## Computed densities of states near the Fermi level for a set of crystals that contain tellurium

We report the densities of states near the Fermi level of 9 crystals that contain tellurium, calculated at the PBE+rVV10L level with VASP 6.6.1. The calculations employ structures relaxed in advance with PBE+D3(BJ). Values of the mean atomic mass are derived from the formula rather than from the calculations.

| crystal | structure | mean atomic mass (u) | DOS within 0.2 eV of the Fermi level (states/eV per atom) |
|---|---|---|---|
| GaIn2Te4 | P3m1 | 115.7 | 0.468 |
| V2TeS3 | P3m1 | 54.3 | 0.600 |
| ZrTe2 | CdI2 type | 115.5 | 0.339 |
| Pt3Te2Se4 | P3m1 | 128.5 | 0.319 |
| Al4Te3Se3 | P2/m | 72.8 | 0.187 |
| GaInTeSe2 | R3m | 94.0 | 0.270 |
| NbTeSe | P-3m1 | 99.8 | 0.994 |
| Hf2TeS3 | P3m1 | 96.8 | 0.415 |
| PtTe | R-3m | 161.3 | 0.477 |

The data provide no clear evidence of a correlation between the density of states near the Fermi level and the mean atomic mass. Across the table, the density of states near the Fermi level spans from 0.187 states/eV per atom in Al4Te3Se3 up to 0.994 states/eV per atom in NbTeSe.